Maximum shift of a host atom, defect formation energy and outward shift of the neighbours for a set of point defects in crystals that contain gold

The table below lists the maximum shift of a host atom, defect formation energy and outward shift of the neighbours of 7 point defects in crystals that contain gold, as calculated with MACE-MPA-0 in MACE 0.3.16.

```json
[
  {"crystal": "Li2Cd4AgAu", "crystal structure": "R3m", "defect": "Cd vacancy (next to 1 Ag, 1 Au and 6 Li), cell of 31 atoms", "max. shift of a host atom (Å)": 0.30, "defect formation energy (eV)": 0.7, "mean outward shift of neighbours (Å)": -0.18},
  {"crystal": "Ti3Au", "crystal structure": "Pm-3n", "defect": "Ti vacancy, cell of 31 atoms", "max. shift of a host atom (Å)": 0.16, "defect formation energy (eV)": 2.1, "mean outward shift of neighbours (Å)": -0.02},
  {"crystal": "Zn3Al5Au4", "crystal structure": "P-42m", "defect": "Au-on-Zn antisite (next to 2 Al, 4 Au and 4 Zn), cell of 24 atoms", "max. shift of a host atom (Å)": 0.07, "defect formation energy (eV)": 0.3, "mean outward shift of neighbours (Å)": 0.01},
  {"crystal": "ScAu3", "crystal structure": "P6_3/mmc", "defect": "Au-on-Sc antisite, cell of 24 atoms", "max. shift of a host atom (Å)": 0.06, "defect formation energy (eV)": -0.1, "mean outward shift of neighbours (Å)": 0.02},
  {"crystal": "AuSn", "crystal structure": "NiAs type", "defect": "Sn vacancy, cell of 31 atoms", "max. shift of a host atom (Å)": 0.13, "defect formation energy (eV)": 0.7, "mean outward shift of neighbours (Å)": 0.04},
  {"crystal": "CuAu5Sn6", "crystal structure": "C2/m", "defect": "Sn vacancy (next to 4 Au and 2 Cu), cell of 35 atoms", "max. shift of a host atom (Å)": 0.15, "defect formation energy (eV)": 1.2, "mean outward shift of neighbours (Å)": 0.05},
  {"crystal": "NiAu", "crystal structure": "R-3m", "defect": "Au-on-Ni antisite, cell of 32 atoms", "max. shift of a host atom (Å)": 0.09, "defect formation energy (eV)": 0.1, "mean outward shift of neighbours (Å)": 0.07}
]
```

A larger maximum shift of a host atom is generally accompanied by a higher defect formation energy in this table. Consider, as a counterexample, the Cd vacancy in Li2Cd4AgAu and the Sn vacancy in CuAu5Sn6. The maximum shift of a host atom is 0.30 Å for the Cd vacancy in Li2Cd4AgAu and 0.15 Å for the Sn vacancy in CuAu5Sn6, whereas the defect formation energy is 0.7 eV and 1.2 eV, so the defect formation energy of the Cd vacancy in Li2Cd4AgAu is lower despite its larger maximum shift of a host atom. The highest defect formation energy in the table belongs to the Ti vacancy in Ti3Au (2.1 eV), the lowest to the Au-on-Sc antisite in ScAu3 (-0.1 eV). The energies quoted are those of neutral defects, for atoms exchanged with the pure elements.